LAMMPS 22 Jul 2025 was used with EAM to calculate the elastic constant C33 and mean nearest-neighbour distance of 14 crystals that contain cobalt. The table gives the results.

```
crystal      structure  C33 (GPa)  mean nearest-neighbour distance (Å)
Co3Ni3Pd            R3      295.7                                2.504
Fe2Co3Ni2Pt        R3m      285.6                                2.506
CoAg2        CdI2 type      221.5                                2.702
Co3Pd2            R-3m      300.5                                2.583
CoNiPd4         P4/nmm      217.3                                2.630
Co5CuPt2          P3m1      286.3                                2.527
CoCu6Ag         P4/mmm      145.9                                2.558
Co7Cu           P4/mmm      204.9                                2.504
Co2NiPd2           R3m      276.9                                2.551
FeCo2Au4          R-3m      242.7                                2.674
CoCu            P4/nmm      170.8                                2.507
Co3Ni3Cu2        P-4m2      218.9                                2.511
FeCo3Pt2          P3m1      298.1                                2.528
Ti2TaCo8Mo        P3m1      267.0                                2.510
```

For Co3Pd2, the elastic constant C33 is 300.5 GPa. No other crystal here reaches that. At the other end stands CoCu6Ag, with 145.9 GPa. Here the elastic constant C33 does not follow the mean nearest-neighbour distance in any clear pattern. Compare CoCu6Ag and Co2NiPd2. Their mean nearest-neighbour distance is close, at 2.558 Å and 2.551 Å. Their elastic constant C33 is far apart, at 145.9 GPa and 276.9 GPa.